Consider the 19 antimony-doped crystals in the table below, whose density of states near the Fermi level, distance to the site's neighbours and substitution energy have been obtained from r2SCAN+D3(BJ) calculations run in the unnamed plane-wave code.

\begin{tabular}{lrrrrr}
\hline
crystal & crystal structure & defect & DOS within 0.4 eV of the Fermi level (states/eV per atom) & mean distance to neighbours (Å) & substitution energy (eV) \\
\hline
Pt5Te2Se8 & C2/m & Sb-doped, cell of 30 atoms & 0.227 & 2.6416 & 0.0 \\
PtTeS & P-3m1 & Sb-doped, cell of 24 atoms & 0.397 & 2.6611 & 0.1 \\
Pt3SnSe6S2 & P3m1 & Sb-doped, cell of 48 atoms & 0.162 & 2.6385 & 0.4 \\
HfPtTe2Se2 & P3m1 & Sb-doped, cell of 24 atoms & 0.250 & 2.6316 & 0.4 \\
WMo2SnTe8 & Pm & Sb-doped, cell of 24 atoms & 0.441 & 2.7891 & 0.7 \\
TiPdMoS6 & Cm & Sb-doped, cell of 27 atoms & 0.266 & 2.7681 & 0.9 \\
W2Mo2Te7Se & Pm & Sb-doped, cell of 24 atoms & 0.290 & 2.7362 & 0.9 \\
ZrTe2 & CdI2 type & Sb-doped, cell of 27 atoms & 0.252 & 2.8858 & 1.4 \\
HfTe2 & CdI2 type & Sb-doped, cell of 27 atoms & 0.203 & 2.8558 & 1.5 \\
NbSnSeS3 & Cm & Sb-doped, cell of 36 atoms & 0.268 & 2.4740 & 1.7 \\
NbWSe2S2 & P3m1 & Sb-doped, cell of 24 atoms & 0.306 & 2.9407 & 1.7 \\
Hf2TiTaSe8 & C2/m & Sb-doped, cell of 36 atoms & 0.328 & 2.8106 & 1.9 \\
TaSe2 & R3m & Sb-doped, cell of 24 atoms & 0.538 & 2.7955 & 2.3 \\
TiTe2 & CdI2 type & Sb-doped, cell of 27 atoms & 0.424 & 2.9297 & 2.8 \\
NbS2 & CdI2 type & Sb-doped, cell of 27 atoms & 0.439 & 2.5182 & 2.9 \\
NbWSe4 & P-6m2 & Sb-doped, cell of 24 atoms & 0.465 & 2.6990 & 3.7 \\
TaS2 & R-3m & Sb-doped, cell of 24 atoms & 0.407 & 2.5669 & 3.7 \\
Zr2HfTe2Se2S2 & C2 & Sb-doped, cell of 27 atoms & 0.197 & 2.8147 & 4.1 \\
Hf2TaSnS8 & P3m1 & Sb-doped, cell of 48 atoms & 0.202 & 2.5730 & 5.2 \\
\hline
\end{tabular}

The distance to the site's neighbours ranges from 2.4740 Å for Sb-doped NbSnSeS3 up to 2.9407 Å for Sb-doped NbWSe2S2. The density of states near the Fermi level does not follow the distance to the site's neighbours in any obvious way here. Among the crystals, 3 contain titanium. Their mean distance to the site's neighbours is 2.8361 Å, against 2.7014 Å for the others.

Each defect is neutral, and its energy is calculated for atoms exchanged with the pure elements.